**Calculated band gaps for crystals that contain zinc**

This table holds calculated band gaps for 13 crystals that contain zinc. The method was HSE06, and the program VASP. Before these calculations, the structures were relaxed with PBEsol, which is not the method used here. The mean atomic mass in the table is not a result of the calculations. It follows directly from the chemical formula.

\begin{tabular}{lrr}
\hline
crystal & mean atomic mass (u) & band gap (eV) \\
\hline
Zn3Te2Se (P-3m1) & 88 & 0.000 \\
MgZnCd2S4 (P3m1) & 55 & 2.686 \\
Mg3Zn5Cd2Te10 (Pm) & 95 & 2.092 \\
Zn3CdTe4 (Pm) & 102 & 2.002 \\
MgZnSeS (P3m1) & 50 & 2.892 \\
Zn2SbAsO7 (C2/m) & 40 & 3.100 \\
ZnCd2HgSe3S (Pm) & 95 & 1.274 \\
MgZn2O3 (I-4m2) & 34 & 3.179 \\
Zn4HgTe5 (R3m) & 110 & 1.308 \\
Zn3P2O8 (P2\_1/c) & 30 & 5.578 \\
ZnBeS2 (R3m) & 35 & 3.845 \\
Zn4Te3S (Cc) & 85 & 1.865 \\
Zn2HgS3 (P3m1) & 71 & 1.802 \\
\hline
\end{tabular}

The data indicate that a smaller band gap is usually found alongside a higher mean atomic mass. Compared with Zn2HgS3, Mg3Zn5Cd2Te10 has a higher mean atomic mass, 95 u against 71 u. Its band gap, however, is larger: 2.092 eV against 1.802 eV. Another exception is found for Zn3CdTe4 and Zn3Te2Se. Although Zn3CdTe4 has the higher mean atomic mass (102 u, against 88 u for Zn3Te2Se), its band gap of 2.002 eV is larger than that of Zn3Te2Se, which is 0.000 eV. The largest band gap in the table is that of Zn3P2O8, at 5.578 eV, and the smallest is that of Zn3Te2Se, at 0.000 eV.